Computed electron affinity, minimum direct gap and ionisation energy across films that contain zinc

The table lists electron affinity, minimum direct gap and ionisation energy for 12 films that contain zinc. All values were obtained from HSE06@PBE calculations in GPAW. Before the present calculations, each structure was relaxed with r2SCAN.

| crystal | crystal structure | film | electron affinity (eV) | minimum direct gap (eV) | ionisation energy (eV) |
|---|---|---|---|---|---|
| ZnSb(001) | Pbca | 8.1 Å | 3.934 | 1.2 | 4.97 |
| ZnSnAsP(010) | Cc | 4.1 Å | 3.994 | 2.0 | 5.64 |
| ZnTe(110) | zinc blende | 8.6 Å | 3.044 | 2.6 | 5.69 |
| MgZn2Te3(100) | Imm2 | 10.9 Å | 3.140 | 2.8 | 5.84 |
| ZnPbS2(11-20) | R3m | 3.9 Å | 3.037 | 2.9 | 5.92 |
| ZnCdSe2(010) | Pmc2_1 | 21.6 Å | 4.217 | 1.9 | 6.15 |
| MgZnTe2(11-20) | R3m | 4.4 Å | 2.774 | 3.4 | 6.18 |
| ZnSe(10-10) | P6_3mc | 6.9 Å | 3.719 | 2.6 | 6.32 |
| Zn2BeSeS2(11-20) | P3m1 | 5.6 Å | 3.455 | 3.4 | 6.67 |
| MgZnSeS(11-20) | P3m1 | 4.0 Å | 2.977 | 4.0 | 7.03 |
| CdZnS2(11-20) | P3m1 | 3.9 Å | 3.332 | 3.7 | 7.05 |
| ZnWO4(010) | P2/c | 11.4 Å | 3.573 | 5.0 | 8.50 |

We find the smallest minimum direct gap for ZnSb(001), 1.2 eV, and the largest for ZnWO4(010), 5.0 eV. Where the minimum direct gap is larger, the ionisation energy is usually higher too. Compared with ZnCdSe2(010), ZnTe(110) has a larger minimum direct gap (2.6 eV versus 1.9 eV) and yet a lower ionisation energy (5.69 eV versus 6.15 eV).